The table covers 12 point defects in crystals that contain hafnium. Its columns give the density of states near the Fermi level, outward shift of the neighbours, maximum shift of a host atom and defect formation energy, as calculated with r2SCAN in VASP 6.6.1.

```
crystal     crystal structure                                                       defect  DOS within 0.4 eV of the Fermi level (states/eV per atom)  mean outward shift of neighbours (Å)  max. shift of a host atom (Å)  defect formation energy (eV)
Hf2Nb2PC2N             I4/mmm                                  P vacancy, cell of 31 atoms                                                       0.37                                −0.109                          0.133                        −0.382
HfTi3Ge4                 Pmmm         Ti vacancy (next to 8 Ge and 4 Ti), cell of 31 atoms                                                       0.53                                −0.068                          0.183                         2.203
HfTi2CN2                 Imm2                          Ti-on-Hf antisite, cell of 30 atoms                                                       0.34                                −0.033                          0.046                         0.135
HfTiCO                    R3m                          Ti-on-Hf antisite, cell of 28 atoms                                                       0.36                                −0.021                          0.025                        −0.015
Zr3HfC3N                  R3m            Hf-on-Zr antisite (site 1 of 3), cell of 32 atoms                                                       0.16                                −0.017                          0.018                        −0.190
ZrHfMo2Si2             Pmc2_1                          Hf-on-Zr antisite, cell of 24 atoms                                                       0.42                                −0.008                          0.010                         0.071
HfAlNi                  P-62m                   Ni vacancy (9-fold site), cell of 26 atoms                                                       0.48                                −0.007                          0.061                         2.553
HfSi2                    Cmcm  Hf-on-Si antisite (next to 6 Hf and 2 Si), cell of 30 atoms                                                       0.25                                 0.038                          0.237                         2.822
ZrHf2CN2                P-3m1                                  N vacancy, cell of 23 atoms                                                       0.26                                 0.041                          0.046                         3.662
ZrHf3N4                  Pmmm                   Hf vacancy (site 1 of 2), cell of 31 atoms                                                       0.28                                 0.075                          0.081                         1.909
HfTi2C3                 P-3m1                                 Ti vacancy, cell of 23 atoms                                                       0.27                                 0.081                          0.082                         9.572
Zr2HfCN2                 P3m1                   Zr vacancy (next to 6 N), cell of 23 atoms                                                       0.17                                 0.115                          0.117                         3.138
```

Crystals with a larger outward shift of the neighbours mostly have a higher defect formation energy as well. The Hf-on-Zr antisite in Zr3HfC3N and the Ti vacancy in HfTi3Ge4 are an exception. The Hf-on-Zr antisite in Zr3HfC3N has the larger outward shift of the neighbours (−0.017 Å against −0.068 Å). Yet its defect formation energy is lower, at −0.190 eV against 2.203 eV. Each defect is neutral. Its energy is given for atoms exchanged with the pure elements.